### A look at elastic constant C11, maximum zone-centre phonon frequency without LO shift and transverse speed of sound across crystals of two elements

Below you'll find the elastic constant C11, maximum zone-centre phonon frequency without LO shift and transverse speed of sound of 16 crystals of two elements. Everything was calculated in LAMMPS 22 Jul 2025 at the MEAM level.

```
crystal,structure,C11 (GPa),"max. phonon at Γ, no LO shift (cm⁻¹)",transverse speed of sound (km/s)
Ti7V,P-6m2,162.4,280,3.002
Cu4Pd,I4/m,209.1,210,2.244
Fe4Ni,R-3m,274.9,255,2.540
AlN,zinc blende,288.9,805,4.522
Co2Cu,I4/mmm,288.9,226,2.917
FePd,R-3m,292.8,172,2.198
NiPd,WC type,294.2,230,2.532
MnNi4,I4/mmm,304.9,303,3.012
MnCo3,R-3m,308.3,261,2.232
Ni2Pd,I4/mmm,309.9,255,2.713
FeCo8,I4/mmm,336.6,273,3.107
CoNi,P4/mmm,342.4,308,3.305
CoNi3,R-3m,343.6,308,3.231
CoNi2,CdI2 type,346.2,278,3.228
FeNi2,I4/mmm,347.1,281,2.877
SiC,wurtzite,471.5,1250,6.724
```

There's a general trend here: the higher the maximum zone-centre phonon frequency without LO shift, the higher the transverse speed of sound, more or less. One exception is MnCo3 against Co2Cu: MnCo3 has the higher maximum zone-centre phonon frequency without LO shift (261 cm⁻¹ versus 226 cm⁻¹), but its transverse speed of sound is lower, 2.232 km/s versus 2.917 km/s. The range of maximum zone-centre phonon frequency without LO shift runs from 172 cm⁻¹ for FePd up to 1250 cm⁻¹ for SiC.